For 10 crystals that contain carbon, the table gives the density and volume per atom. These are calculated values, obtained with PBEsol+D3(BJ) in GPAW 26.7.0. The mean atomic mass is not a result of the calculations. It follows directly from the formula of each crystal.

```
crystal              mean atomic mass (u)  density (g/cm³)  volume per atom (Å³)
WC (WC type)                           98             16.1                  10.1
TaC (rock salt)                        96             14.9                  10.7
HfC (NiAs type)                        95             13.1                  12.0
HfC (rock salt)                        95             13.1                  12.1
ZrC (NiAs type)                        52              6.9                  12.4
TiC (rock salt)                        30              5.1                   9.7
Sc2C (antifluorite)                    34              4.0                  14.0
SiC (wurtzite)                         20              3.3                  10.2
MgAl2C2 (P-3m1)                        20              3.1                  11.1
CaC2 (I4/mmm)                          21              2.4                  15.0
```

Of all the crystals in the table, WC has the highest density, 16.1 g/cm³, and CaC2 the lowest, 2.4 g/cm³. There is a tendency for the mean atomic mass and the density to rise together: crystals with a higher mean atomic mass usually have a higher density.

CaC2 and SiC go against this. Although CaC2 has the higher mean atomic mass of the two (21 u and 20 u), its density of 2.4 g/cm³ is lower than the 3.3 g/cm³ of SiC. CaC2 is less dense than SiC because its atoms take up more room, 15.0 Å³ per atom against 10.2 Å³. This more than makes up for their greater mass.